### Films with (010) faces: electron affinity, ionisation energy and minimum direct gap

Using PBE in GPAW, we obtained the electron affinity, ionisation energy and minimum direct gap of 11 films with (010) faces. The table shows them.

```
crystal              crystal structure                     film  electron affinity (eV)  ionisation energy (eV)  minimum direct gap (eV)
BaSeS(010)                          Cc                    9.9 Å                    3.14                     4.4                    1.241
SiGe(010)                         Pmm2         21.8 Å, H-capped                    3.69                     4.5                    0.874
SnPb2SeS2(010)                      Cm                    4.3 Å                    3.05                     4.5                    1.565
Cs3RbAg2Au6Se6(010)                  –  11 Å, Ag at the surface                    3.54                     4.6                    1.055
GaAlSb2(010)                    Pmc2_1                   15.2 Å                    4.00                     4.6                    0.683
SnPb2S3(010)                    P2_1/m                    4.2 Å                    3.21                     4.8                    1.689
Sb4Te5Se(010)                     C2/m                    8.5 Å                    4.07                     4.9                    0.971
GeSn(010)                       P2_1/m          4.4 Å, H-capped                    3.51                     4.9                    1.688
Cs2BrCl(010)                      C2/m                    5.1 Å                    1.38                     5.5                    4.092
Cd4Se3S(010)                        Cm                    6.5 Å                    4.13                     5.9                    1.756
SiGeN2O(010)                        Cc                    8.6 Å                    4.31                     6.6                    2.293
```

For minimum direct gap, Cs2BrCl(010) stands at the top with 4.092 eV. GaAlSb2(010) stands at the bottom with 0.683 eV. A trend links the two properties. When the ionisation energy is higher, the minimum direct gap is usually larger as well. An exception is GaAlSb2(010). Its ionisation energy of 4.6 eV is higher than the 4.4 eV of BaSeS(010). Its minimum direct gap of 0.683 eV is smaller than the 1.241 eV of BaSeS(010). Sb4Te5Se(010) and SnPb2SeS2(010) also break the trend. Sb4Te5Se(010) has the higher ionisation energy (4.9 eV vs. 4.5 eV), yet its minimum direct gap is smaller than that of SnPb2SeS2(010) (0.971 eV vs. 1.565 eV).